# Maximum shift of a host atom, outward shift of the neighbours and defect formation energy of aluminium vacancies

Here are 11 aluminium vacancies with their maximum shift of a host atom, outward shift of the neighbours and defect formation energy. Every value comes from a PET-OMAD-S calculation in UPET 0.3.1.

```
crystal	crystal structure	defect	max. shift of a host atom (Å)	mean outward shift of neighbours (Å)	defect formation energy (eV)
Al5Cu	P-3m1	Al vacancy (site 2 of 5), cell of 47 atoms	0.083	-0.03	0.69
NbAl6W	P4/mmm	Al vacancy (next to 8 Al and 4 W), cell of 31 atoms	0.088	-0.03	1.05
LaYAl6	P-6m2	Al vacancy (site 1 of 2), cell of 47 atoms	0.151	-0.03	1.08
Ti2Al12WMo	I4/mmm	Al vacancy (next to 8 Al and 4 Ti), cell of 31 atoms	0.032	-0.01	1.83
AlNiCu	Imm2	Al vacancy, cell of 26 atoms	0.196	-0.04	2.50
Ti4AlCdC2	P-6m2	Al vacancy, cell of 31 atoms	0.032	0.00	2.51
Hf4Al2CN	P-3m1	Al vacancy, cell of 31 atoms	0.058	-0.01	2.53
Zr3Ta3Al2C4	P-3m1	Al vacancy, cell of 35 atoms	0.060	-0.01	2.57
V2AlC	P6_3/mmc	Al vacancy, cell of 31 atoms	0.040	-0.01	2.70
AlMo3	Pm-3n	Al vacancy, cell of 31 atoms	0.032	-0.03	3.16
AlInP2	Pmc2_1	Al vacancy, cell of 31 atoms	0.358	-0.22	4.93
```

For the 4 crystals that contain carbon, the mean maximum shift of a host atom comes to 0.048 Å. The others average 0.134 Å. A larger outward shift of the neighbours usually comes with a smaller maximum shift of a host atom here, with some exceptions. Compare the Al vacancy in Zr3Ta3Al2C4 and the Al vacancy in AlMo3. The outward shift of the neighbours of the Al vacancy in Zr3Ta3Al2C4 is larger (-0.01 Å against -0.03 Å), but its maximum shift of a host atom is larger (0.060 Å against 0.032 Å).

Each defect is neutral, and the energies count atoms as exchanged with the pure elements.